### Computed band gaps of crystals that contain phosphorus

The table below lists the band gaps of 9 crystals that contain phosphorus, calculated with PBEsol in GPAW with local orbitals. Structural relaxation was done separately, with r2SCAN, prior to the calculations reported here. The column of mean atomic masses is derived from the formulas and is independent of the calculations.

| crystal | structure | mean atomic mass (u) | band gap (eV) |
|---|---|---|---|
| NaBeP | P6_3/mmc | 21 | 1.50 |
| In4AsP3 | Cm | 78 | 0.29 |
| GePbP2 | I-42d | 85 | 0.00 |
| CdGeP2 | I-42d | 62 | 0.77 |
| Al3B3SbP2N3 | P31m | 28 | 0.53 |
| Al4Sb3P | Pmm2 | 63 | 0.58 |
| Ga2InAsP2 | I-4m2 | 65 | 0.72 |
| Ga4Sb3P | Pmm2 | 84 | 0.00 |
| Mo2AsP | Pmm2 | 74 | 0.00 |

Crystals with a higher mean atomic mass tend to have a smaller band gap, though the trend is not strict. Not every pair follows it, however. For Ga2InAsP2 the mean atomic mass is 65 u and for Al3B3SbP2N3 it is 28 u, so Ga2InAsP2 has the higher mean atomic mass, but its band gap of 0.72 eV is larger than the 0.53 eV found for Al3B3SbP2N3.